# Elastic constant C44, volume per atom and transverse speed of sound of crystals that contain niobium: calculated values

For 10 crystals that contain niobium, the elastic constant C44, volume per atom and transverse speed of sound were computed at the PET-MAD-S 1.6 level with UPET. The values are given in the table.

| crystal | C44 (GPa) | volume per atom (Å³) | transverse speed of sound (km/s) |
|---|---|---|---|
| TaNb2N3 (R32) | 209.61 | 10.871 | 4.489 |
| Zr2HfNbN4 (P-6m2) | 152.31 | 11.530 | 4.358 |
| Nb4Al2CN (P-3m1) | 138.33 | 14.285 | 4.152 |
| TiNbGeC (R3m) | 81.51 | 13.865 | 3.385 |
| Nb2W2CN (P4mm) | 125.64 | 12.767 | 3.304 |
| NbWC (P4/nmm) | 114.07 | 13.071 | 3.293 |
| NbWMo2 (Heusler) | 91.81 | 16.278 | 2.833 |
| Nb6AlPb (Pm-3) | 57.30 | 18.439 | 2.633 |
| Nb7Mo (Pm-3) | 40.52 | 17.962 | 2.382 |
| NbGaBr6 (R-3) | 7.03 | 31.477 | 1.210 |

The data showed a general tendency for the transverse speed of sound to be higher where the elastic constant C44 was higher. The comparison of NbWC with TiNbGeC ran counter to this: an elastic constant C44 of 114.07 GPa against 81.51 GPa came with a transverse speed of sound of 3.293 km/s against 3.385 km/s, so the transverse speed of sound of NbWC was lower. The transverse speed of sound ranged from 1.210 km/s for NbGaBr6 to 4.489 km/s for TaNb2N3. Averaged over the 4 crystals that contain nitrogen, the transverse speed of sound was 4.076 km/s. The remaining crystals averaged 2.623 km/s.